**Calculated density and mean nearest-neighbour distance for crystals of three elements**

Below, the density and mean nearest-neighbour distance of 12 crystals of three elements are shown. These values were obtained from PBE+D3(BJ) calculations in GPAW 26.7.0.

\begin{tabular}{lrrr}
\hline
crystal & structure & density (g/cm³) & mean nearest-neighbour distance (Å) \\
\hline
Sb3As5O12 & P1 & 4.71 & 1.85 \\
FeCoO4 & P2/m & 4.78 & 1.88 \\
SbOF & P2\_1/c & 5.60 & 2.06 \\
Al2SbP & P-6m2 & 3.56 & 2.46 \\
ZrMoS4 & P-6m2 & 4.53 & 2.48 \\
ZnCdSe2 & R3m & 5.49 & 2.50 \\
ZrSeS & P2/m & 4.86 & 2.60 \\
VSbSe4 & P-6m2 & 6.08 & 2.65 \\
VPtTe4 & P2/m & 8.52 & 2.69 \\
SnPbBr6 & R3 & 4.91 & 2.69 \\
TaVTe4 & P2/m & 8.33 & 2.72 \\
SrHfTe6 & Amm2 & 7.40 & 3.06 \\
\hline
\end{tabular}

In most cases, a higher density goes with a larger mean nearest-neighbour distance. Exceptions may occur. One exception is SbOF compared with ZrSeS: SbOF has the higher density of the two (5.60 g/cm³ against 4.86 g/cm³), yet its mean nearest-neighbour distance is smaller (2.06 Å against 2.60 Å). Of all entries, the mean nearest-neighbour distance of SrHfTe6 is largest (3.06 Å). That of Sb3As5O12 is smallest (1.85 Å).